The values in this table come from LDA calculations in FLEUR MaX-R8.1 and cover the Fermi velocities of 7 crystals that contain molybdenum. All calculations use structures relaxed beforehand with PBEsol. The mean atomic mass column derives from the formula of each crystal, not from the calculations.

| crystal | structure | mean Fermi velocity (×10⁵ m/s) | mean atomic mass (u) |
|---|---|---|---|
| ZrMoC2 | P4/mmm | 6.329 | 52.80 |
| MoC | WC type | 5.649 | 53.98 |
| AlCo2Mo | P4/mmm | 2.471 | 60.20 |
| CrMo | Cmmm | 5.551 | 73.97 |
| TaMoCN | P4/mmm | 6.498 | 75.73 |
| TaMo3 | P4/mmm | 6.814 | 117.20 |
| TaRuWMo | F-43m | 4.052 | 140.45 |

In this table, the Fermi velocity and the mean atomic mass show no clear relation. Averaged over the 3 crystals that contain carbon, the Fermi velocity is 6.159 ×10⁵ m/s, compared with 4.722 ×10⁵ m/s for the rest. TaMo3 has the highest Fermi velocity in the table, at 6.814 ×10⁵ m/s, and AlCo2Mo the lowest, at 2.471 ×10⁵ m/s.